Calculations with LDA in GPAW give the mean nearest-neighbour distance, transverse speed of sound and bulk modulus of the 15 crystals of three elements shown in the table.

```
crystal          structure  mean nearest-neighbour distance (Å)  transverse speed of sound (km/s)  bulk modulus (GPa)
InTlSe2             I4/mcm                               2.7804                               1.5               36.24
Fe2CoGe              F-43m                               2.4149                               3.0              249.28
MgNi2Sn            Heusler                               2.6035                               2.7              143.20
NaInF4                R-3m                               2.1434                               2.6               77.38
LiAlSn        half-Heusler                               2.7350                               3.0               50.96
CaClF               P4/nmm                               2.4937                               3.3               70.91
CsLi3Br4             Pm-3m                               3.0949                               1.7               21.70
LuTiRu2            Heusler                               2.7140                               2.6              196.27
AlGaS3                 R3c                               2.3637                               3.6              107.02
SnSiO4              I4_1md                               1.8038                               4.2              238.57
Na3BiSe4             I-43m                               2.7487                               1.0               23.70
MgZnO2               P-4m2                               1.9448                               3.2              144.71
BaGeO3    cubic perovskite                               2.1027                               4.2              179.79
Mo6SiGe               Pm-3                               2.4843                               3.7              271.62
Mg3PbS4              Pm-3m                               2.6871                               3.2               74.94
```

In general, the higher the transverse speed of sound, the smaller the mean nearest-neighbour distance, although the trend is not strict. The trend does not hold for every pair. Mg3PbS4 has the higher transverse speed of sound (3.2 km/s against 2.6 km/s), yet its mean nearest-neighbour distance is larger than that of NaInF4 (2.6871 Å against 2.1434 Å).